Calculated maximum atomic spin moment, formation energy and volume per atom of crystals of three elements

Calculated with r2SCAN in the unnamed plane-wave code, the maximum atomic spin moment, formation energy and volume per atom of 6 crystals of three elements are collected in the table below.

| crystal | structure | max. spin moment of an atom (μB) | formation energy (eV/atom) | volume per atom (Å³) |
|---|---|---|---|---|
| Zn7CuO8 | Amm2 | 0.6 | −1.468 | 11.700 |
| ZrVN2 | Pmm2 | 0.6 | −1.277 | 10.528 |
| NbVSe4 | Pmma | 1.5 | −0.565 | 36.982 |
| Cr2FeTe4 | spinel | 3.3 | −0.312 | 26.122 |
| NiAu2Pt | P-6m2 | 0.8 | 0.133 | 15.434 |
| Fe2Co3Ag3 | P4mm | 3.2 | 0.219 | 13.761 |

- At the top of the volume per atom range sits NbVSe4 with 36.982 Å³. At the bottom is ZrVN2 with 10.528 Å³.
- By and large, maximum atomic spin moment increases along with volume per atom across these crystals.
- Compare NbVSe4 with Cr2FeTe4. The volume per atom of NbVSe4 is larger (36.982 Å³ against 26.122 Å³), yet its maximum atomic spin moment (1.5 μB) is smaller than that of Cr2FeTe4 (3.3 μB).